# Computed mean nearest-neighbour distance, minimum direct gap, electron affinity and surface energy for a set of films with (10-10) faces

This section reports the mean nearest-neighbour distance, minimum direct gap, electron affinity and surface energy of 8 films with (10-10) faces. The values were calculated with the unnamed plane-wave code, using PBE.

<table>
<tr><th>crystal</th><th>crystal structure</th><th>film</th><th>mean nearest-neighbour distance (Å)</th><th>minimum direct gap (eV)</th><th>electron affinity (eV)</th><th>surface energy (J/m²)</th></tr>
<tr><td>Cs2BrCl(10-10)</td><td>R-3m</td><td>4.4 Å</td><td>3.289</td><td>3.336</td><td>1.82</td><td>0.166</td></tr>
<tr><td>Na3LiI4(10-10)</td><td>R-3m</td><td>5.2 Å</td><td>2.963</td><td>3.053</td><td>2.62</td><td>0.152</td></tr>
<tr><td>AlAs(10-10)</td><td>wurtzite</td><td>6.9 Å</td><td>2.424</td><td>1.710</td><td>3.77</td><td>0.609</td></tr>
<tr><td>GaAs(10-10)</td><td>wurtzite</td><td>10.5 Å</td><td>2.451</td><td>0.879</td><td>4.02</td><td>0.477</td></tr>
<tr><td>HgTe(10-10)</td><td>P3_221</td><td>13.7 Å</td><td>2.748</td><td>0.723</td><td>4.07</td><td>0.143</td></tr>
<tr><td>CdTe(10-10)</td><td>wurtzite</td><td>16.2 Å</td><td>2.826</td><td>1.074</td><td>4.22</td><td>0.182</td></tr>
<tr><td>AlInCu2O4(10-10)</td><td>P-3m1</td><td>5.4 Å</td><td>1.883</td><td>1.091</td><td>4.41</td><td>0.522</td></tr>
<tr><td>InN(10-10)</td><td>wurtzite</td><td>9.3 Å</td><td>2.117</td><td>0.360</td><td>4.77</td><td>1.173</td></tr>
</table>

The minimum direct gaps range from 0.360 eV for InN(10-10) to 3.336 eV for Cs2BrCl(10-10). The minimum direct gaps roughly run against the electron affinities, with the smaller minimum direct gaps found mostly among the crystals of larger electron affinity. Compare AlInCu2O4(10-10) and GaAs(10-10): the electron affinity is larger for AlInCu2O4(10-10) (4.41 eV against 4.02 eV), whereas the minimum direct gap of AlInCu2O4(10-10) is larger (1.091 eV against 0.879 eV). This does not follow the tendency.